**Results for crystals of three elements: band gaps**

I ran PBEsol calculations in GPAW for 10 crystals of three elements, and the table gives the resulting band gaps. I used structures that had been relaxed beforehand with PBE. The mean atomic mass was not a result of the calculations but followed from the formula.

| crystal | structure | band gap (eV) | mean atomic mass (u) |
|---|---|---|---|
| SrHg2Si2 | Imm2 | 0.00 | 109 |
| InCoO3 | P6_3/mmc | 0.00 | 44 |
| TiTaRe2 | P2/m | 0.00 | 150 |
| VWO5 | Pmma | 0.00 | 45 |
| Ga3InSb4 | Pm | 0.00 | 101 |
| MnCdS2 | C2/m | 0.48 | 58 |
| CdZnS2 | F-43m | 1.17 | 60 |
| InAlN2 | P4/nmm | 1.40 | 42 |
| YNbO4 | P-4m2 | 1.64 | 41 |
| Li3AsO4 | Pnma | 4.11 | 20 |

Crystals with a larger band gap mostly had a lower mean atomic mass. One exception was CdZnS2: its band gap was larger than that of InCoO3 (1.17 eV against 0.00 eV), yet its mean atomic mass was higher (60 u against 44 u).